**A table of distance to the site's neighbours, substitution energy and change in volume per atom for lead-doped crystals that contain silicon**

Let me start with what is in the table: 6 lead-doped crystals that contain silicon and their distance to the site's neighbours, substitution energy and change in volume per atom, each value from a MACE calculation with MACE-MPA-0.

| crystal | crystal structure | defect | mean distance to neighbours (Å) | substitution energy (eV) | change in volume (%) |
|---|---|---|---|---|---|
| SiO2 | P3_221 | Pb-doped, cell of 27 atoms | 2.042 | 7.6 | 5.2 |
| WSi2 | I4/mmm | Pb-doped, cell of 48 atoms | 2.800 | 6.9 | 1.8 |
| W2MoSi5Ge | Cm | Pb-doped, cell of 36 atoms | 2.753 | 3.3 | 1.6 |
| Ti2WMoSi4 | Pmm2 | Pb-doped, cell of 32 atoms | 2.917 | 2.8 | 2.9 |
| Si | I4_1/amd | Pb-doped, cell of 32 atoms | 3.114 | 1.2 | 6.5 |
| Nb6AlSiC4 | P-6m2 | Pb-doped, cell of 48 atoms | 3.050 | 1.2 | 0.6 |

Broadly, crystals with a higher substitution energy have a smaller distance to the site's neighbours, though not every pair follows this. Not every pair fits. With 6.9 eV, Pb-doped WSi2 has a higher substitution energy than Pb-doped W2MoSi5Ge (3.3 eV), and still its distance to the site's neighbours of 2.800 Å is larger than that of Pb-doped W2MoSi5Ge, 2.753 Å.

We take neutral defects, and the energies refer to atoms exchanged with the pure elements.